# Worked example: minimum direct gap and formation energy of crystals of space group R3

For this exercise we take 9 crystals of space group R3 and tabulate their minimum direct gap and formation energy, values that were calculated with r2SCAN using the unnamed plane-wave code. Calculations of this kind do not show whether all of these crystals can actually be made, and some of them exist only on paper.

| crystal | minimum direct gap (eV) | formation energy (eV/atom) |
|---|---|---|
| In7As6P | 0.22 | -0.389 |
| Ga7As6P | 1.15 | -0.467 |
| Al7As6P | 2.37 | -0.649 |
| KLiNbSbO6 | 3.43 | -2.218 |
| YAlGaInO6 | 3.60 | -2.730 |
| ScGa2InO6 | 3.63 | -2.422 |
| LuGaO3 | 3.83 | -2.803 |
| Al3InO6 | 4.57 | -2.883 |
| ScAlGa2O6 | 4.88 | -2.790 |

Of all the crystals in the table, In7As6P has the highest formation energy, -0.389 eV/atom, and Al3InO6 the lowest, -2.883 eV/atom. The formation energy and the minimum direct gap tend to move in opposite directions: where the formation energy is higher, the minimum direct gap is usually smaller. ScGa2InO6 and YAlGaInO6 go against this tendency. ScGa2InO6 has the higher formation energy (-2.422 eV/atom against -2.730 eV/atom), yet its minimum direct gap is larger: 3.63 eV against 3.60 eV. Along Al7As6P -0.649 eV/atom, Ga7As6P -0.467 eV/atom, In7As6P -0.389 eV/atom, where only one element is exchanged for its heavier neighbour in the same group, the formation energy goes up each time.